# Results for sulfur interstitials: defect formation energy and maximum shift of a host atom

I've put the defect formation energy and maximum shift of a host atom of 15 sulfur interstitials into the table below. The figures come from PET-OMat-S calculations run in UPET 0.3.1.

```
crystal,crystal structure,defect,defect formation energy (eV),max. shift of a host atom (Å)
Ta5AuS,F-43m,"S interstitial, cell of 29 atoms",-0.69,0.2
Hg2TeS,P6_3mc,"S interstitial, cell of 33 atoms",1.67,0.5
MgIn2S4,spinel,"S interstitial, cell of 29 atoms",1.49,0.9
Na2S,antifluorite,"S interstitial, cell of 49 atoms",4.05,1.0
Ge3TeSeS,Cm,"S interstitial, −1.5% biaxial strain in the (11-20) plane, cell of 25 atoms",1.49,1.0
Cd5Se2S3,R3m,"S interstitial, cell of 31 atoms",1.36,1.1
NaYS2,R-3m,"S interstitial, cell of 29 atoms",1.54,1.1
Cd4Hg2TeS5,Cm,"S interstitial, cell of 25 atoms",1.15,1.1
Cd3SeS2,P3m1,"S interstitial, cell of 37 atoms",1.39,1.1
Y2CS,R-3m,"S interstitial, cell of 29 atoms",1.43,1.2
Sn2SeS3,Ima2,"S interstitial, cell of 25 atoms",1.17,1.2
Rb4VS4,P-43m,"S interstitial, cell of 37 atoms",0.20,1.2
ZrSiS,P4/nmm,"S interstitial, cell of 25 atoms",4.62,1.5
Mg3ZnTe2S2,Cmm2,"S interstitial, cell of 33 atoms",0.32,2.0
CaSO4,P6_222,"S interstitial, cell of 37 atoms",2.51,4.4
```

I can't see any clear relation between defect formation energy and maximum shift of a host atom in this table. The S interstitial in CaSO4 has the largest maximum shift of a host atom in the table, at 4.4 Å, and the S interstitial in Ta5AuS the smallest, at 0.2 Å. Each defect is neutral, and its energy is taken relative to the pure elements for the atoms exchanged.